Density, mean nearest-neighbour distance and net spin moment per atom across a set of crystals that contain arsenic

Using VASP at the PBE level, we computed the density, mean nearest-neighbour distance and net spin moment per atom of 9 crystals that contain arsenic. The table collects these results. The column with the mean atomic mass comes straight from the formula, not from the calculations.

```
crystal           density (g/cm³)  mean nearest-neighbour distance (Å)  mean atomic mass (u)  net moment per atom (μB)
TbAs (rock salt)             7.68                                 2.93                 116.9                      0.00
Y2Ni12As7 (P-6)              7.99                                 2.41                  67.0                      0.00
K2NiAs2 (Cmcm)               3.48                                 2.76                  57.3                      0.00
Li7MnAs4 (P-42m)             2.94                                 2.48                  33.6                      0.17
CeAsS (P4/nmm)               6.24                                 2.84                  82.4                      0.22
MnCu7As4 (Amm2)              7.57                                 2.48                  66.6                      0.27
BaCo2SbAsO8 (R3)             5.10                                 1.95                  44.6                      0.46
Mn2BiAsO6 (R3)               6.20                                 1.94                  49.0                      0.80
Fe2SbAsO6 (R3m)              4.80                                 1.89                  40.4                      0.99
```

If we take only the 3 crystals that contain oxygen, we find a mean net spin moment per atom of 0.75 μB, compared with 0.11 μB for all others. Compare the mean nearest-neighbour distance with the net spin moment per atom: where the first is larger, the second is usually smaller. Compare CeAsS with Y2Ni12As7. Although CeAsS has the larger mean nearest-neighbour distance of the two (2.84 Å against 2.41 Å), its net spin moment per atom of 0.22 μB is larger than the 0.00 μB of Y2Ni12As7.